The table lists the mean nearest-neighbour distance, density, band gap and maximum atomic spin moment of 8 crystals that contain selenium, which we calculate with PBE in VASP 6.6.1. PBE usually gives band gaps smaller than those found in measurements. Measured volumes are usually a little smaller than those from PBE, and measured densities correspondingly a little higher.

```
crystal,structure,mean nearest-neighbour distance (Å),density (g/cm³),band gap (eV),max. spin moment of an atom (μB)
MnCrSe2,P4/mmm,2.6758,5.71,0.0,4.198
Mn2TeSe,P-4m2,2.6234,4.53,0.0,4.350
Cr3Se4,C2/m,2.5481,5.60,0.0,3.374
NiCu2Se3,P-6m2,2.3677,5.85,0.0,0.417
HfTiV2Se8,Cmm2,2.4855,5.79,0.0,1.327
CrTl2Ni3Se4,P-4m2,2.5802,7.30,0.0,2.798
MnGe3Se3S,R3m,2.7420,5.26,0.2,4.237
MnSe,I-4m2,2.5161,4.54,1.3,4.119
```

A larger mean nearest-neighbour distance tends to go with a larger maximum atomic spin moment in this set. One exception involves CrTl2Ni3Se4 and MnSe. The mean nearest-neighbour distance of CrTl2Ni3Se4 is larger (2.5802 Å against 2.5161 Å), but its maximum atomic spin moment is smaller (2.798 μB against 4.119 μB). The mean nearest-neighbour distance reaches its maximum for MnGe3Se3S (2.7420 Å) and its minimum for NiCu2Se3 (2.3677 Å).